Crystals that contain fluorine: density, Fermi velocity and mean nearest-neighbour distance

We calculated density, Fermi velocity and mean nearest-neighbour distance for 16 crystals that contain fluorine with PBEsol, using VASP 6.6.1. The table gives the results.

```
crystal  structure  density (g/cm³)  mean Fermi velocity (×10⁵ m/s)  mean nearest-neighbour distance (Å)
In2F     CdI2 type            6.869                            10.9                                2.649
Hg2F     CdI2 type           12.718                            10.1                                2.602
Ga2SbF        R-3m            6.505                             8.6                                2.745
Na2F     CdI2 type            1.849                             8.2                                2.371
SnPF         P-6m2            5.829                             7.8                                2.579
SnBiF        P-6m2            8.954                             7.1                                2.848
Hg2PF          R3m            8.087                             5.4                                2.458
NbSF2       P4/mmm            3.525                             5.0                                2.104
NbSeF2      P4/mmm            4.305                             4.9                                2.136
NbSbF          R3m            6.506                             4.9                                2.467
Cd2PF         R-3m            6.478                             4.7                                2.632
HfF2        I4/mmm           10.012                             3.8                                2.282
Cu2NF        P-4m2            5.801                             3.6                                1.930
Cd2NF         R-3m            7.453                             2.3                                2.377
CuF       P6_3/mmc            5.115                             1.5                                2.022
MgCuNF        P3m1            3.770                             1.2                                1.868
```

The highest Fermi velocity is found for In2F and the lowest Fermi velocity for MgCuNF, at 10.9 ×10⁵ m/s and 1.2 ×10⁵ m/s. A higher Fermi velocity generally goes with a larger mean nearest-neighbour distance in this set. An exception: the Fermi velocity of Na2F is higher than that of Cd2PF (8.2 ×10⁵ m/s against 4.7 ×10⁵ m/s), whereas its mean nearest-neighbour distance is smaller (2.371 Å against 2.632 Å). A further deviation concerns Hg2F and SnBiF. Although Hg2F has the higher Fermi velocity (10.1 ×10⁵ m/s, compared with 7.1 ×10⁵ m/s for SnBiF), its mean nearest-neighbour distance is smaller, at 2.602 Å compared with 2.848 Å for SnBiF. Separating the 3 crystals that contain copper gives a mean Fermi velocity of 2.1 ×10⁵ m/s for them and 6.4 ×10⁵ m/s for the rest.